For 8 films that contain indium, the work function, band gap and surface energy were calculated with LDA, using GPAW, and the results are collected in the following table.

| crystal | crystal structure | film | work function (eV) | band gap (eV) | surface energy (J/m²) |
|---|---|---|---|---|---|
| LuIn3(111) | Cu3Au type | 7.7 Å | 4.3 | 0.0 | 0.9 |
| InAg2(11-20) | R3m | 7.6 Å | 4.4 | 0.0 | 0.8 |
| Li5InTl(11-20) | R3m | 4.6 Å | 3.2 | 0.0 | 0.7 |
| Al5In2(100) | C2/m | 13.4 Å | 4.3 | 0.0 | 0.9 |
| InCdAg(110) | Fmmm | 4.7 Å | 4.3 | 0.0 | 0.8 |
| Sc2InN3(100) | C2/m | 4.7 Å | 4.6 | 0.0 | 2.7 |
| InAlN2(11-20) | R-3m | 9.2 Å | 4.8 | 0.0 | 2.1 |
| InMo3Se3(0001) | P6_3/m | 6.7 Å | 4.5 | 0.0 | 1.2 |

The table shows a broad tendency for the work function to follow the surface energy: where the surface energy is higher, the work function is usually larger too. LuIn3(111) departs from this tendency. Its surface energy is higher than that of InAg2(11-20) (0.9 J/m² against 0.8 J/m²), yet its work function is smaller (4.3 eV against 4.4 eV). At the extremes of the table are Sc2InN3(100), whose surface energy of 2.7 J/m² is the highest surface energy listed, and Li5InTl(11-20), whose surface energy of 0.7 J/m² is the lowest surface energy.